Results for crystals of two elements: elastic constant C44, shear modulus and density

In this experiment the elastic constant C44, shear modulus and density of 12 crystals of two elements were computed with PBEsol, and Quantum ESPRESSO 7.5 was used for all runs. The table collects the results.

```
crystal,structure,C44 (GPa),shear modulus (GPa),density (g/cm³)
HgTe,zinc blende,20.5,13.85,7.9
CdSe2,Pa-3,21.3,19.32,6.2
LaTl3,Cu3Au type,29.2,24.82,11.4
WSe3,ReO3 type,15.3,31.72,6.0
GeTe,R3m,41.5,33.49,6.4
LaAs,rock salt,28.7,42.33,6.2
RbC8,P6/mmm,4.7,70.31,2.5
AlRu,P2_13,97.4,84.43,7.8
TiW2,CdI2 type,95.5,88.64,14.7
TiO2,P4_2/mnm,120.0,111.88,4.3
WSi2,P6_222,146.7,158.96,10.0
CrSi2,P6_222,160.2,167.34,5.2
```

In most pairs of crystals, the one with the higher shear modulus also has the higher elastic constant C44. Compare RbC8 with LaTl3: although RbC8 has the higher shear modulus, 70.31 GPa as opposed to 24.82 GPa, its elastic constant C44 (4.7 GPa) is lower than that of LaTl3 (29.2 GPa). Of all crystals in the table, CrSi2 has the highest shear modulus, at 167.34 GPa, and HgTe the lowest, at 13.85 GPa.